Band gaps for a set of crystals of two elements

For 11 crystals of two elements we calculated the band gaps with HSE06, using the unnamed plane-wave code, and collected the results in the table below. Before these calculations, all structures had been relaxed with PBE+D3(BJ). Keep in mind that the mean atomic mass is fixed by the formula alone and is not a calculated result.

| crystal | structure | band gap (eV) | mean atomic mass (u) |
|---|---|---|---|
| PtSe2 | CdI2 type | 0.000 | 117.7 |
| FeSe2 | P6_3/mmc | 0.000 | 71.3 |
| TaSe2 | P6_3/mmc | 0.000 | 113.0 |
| HfTe2 | CdI2 type | 0.000 | 144.6 |
| HfSe2 | CdI2 type | 0.925 | 112.1 |
| HfSe2 | Pca2_1 | 1.469 | 112.1 |
| HfS2 | CdI2 type | 1.650 | 80.9 |
| SnO | Cmce | 1.892 | 67.4 |
| SiSe2 | Ibam | 2.378 | 62.0 |
| ZrO2 | CdI2 type | 5.529 | 41.1 |
| HfO2 | CdI2 type | 6.100 | 70.2 |

The band gap decreases steadily as one element moves down its group of the periodic table: HfO2 6.100 eV, HfS2 1.650 eV, HfSe2 (CdI2 type) 0.925 eV, HfTe2 0.000 eV. Across the table, a higher mean atomic mass tends to go with a smaller band gap. HfSe2 (CdI2 type) and FeSe2 go against this tendency. HfSe2 (CdI2 type) has the higher mean atomic mass of the two (112.1 u against 71.3 u), yet its band gap (0.925 eV) is larger than that of FeSe2 (0.000 eV). Likewise, the mean atomic mass of HfO2 (70.2 u) is higher than the mean atomic mass of SiSe2 (62.0 u), whereas the band gap of HfO2 (6.100 eV) is larger than that of SiSe2 (2.378 eV). If you separate the 3 crystals that contain oxygen from the others, their mean band gap is 4.507 eV, against 0.803 eV for the remainder. With mean atomic masses of 71.3 u and 70.2 u, FeSe2 and HfO2 are nearly alike in this respect. Their band gaps, however, are 0.000 eV and 6.100 eV.